# Results for crystals of two elements: density and formation energy

Using the unnamed code at the PBE+D3(BJ)-ATM level, the density and formation energy were computed for 7 crystals of two elements, and the table below reports them. The mean atomic mass is not a calculated result. It follows directly from the chemical formula.

```
crystal            density (g/cm³)  mean atomic mass (u)  formation energy (eV/atom)
VP (NiAs type)                 5.3                    41                       −0.92
KCl (rock salt)                2.0                    37                       −2.12
VS (NiAs type)                 5.4                    42                       −1.08
TiO2 (P4_2/mnm)                4.2                    27                       −3.05
PtTe2 (CdI2 type)             10.2                   150                       −0.40
VSe (Cmcm)                     6.3                    65                       −0.61
WO2 (P4_2/mnm)                10.7                    72                       −1.87
```

In general, a higher density goes along with a higher mean atomic mass in these crystals, with some exceptions. The tendency does not hold for TiO2 and KCl. Here the crystal with the higher density is TiO2 (4.2 g/cm³ against 2.0 g/cm³), but the mean atomic mass of TiO2 (27 u) is lower than that of KCl (37 u). That KCl is less dense than TiO2 while having the heavier atoms is explained entirely by the space per atom. In KCl it is 30.894 Å³, in TiO2 it is 10.483 Å³, and density is the mean atomic mass over the volume per atom. The highest density in this set belongs to WO2 (10.7 g/cm³), and the lowest density belongs to KCl (2.0 g/cm³).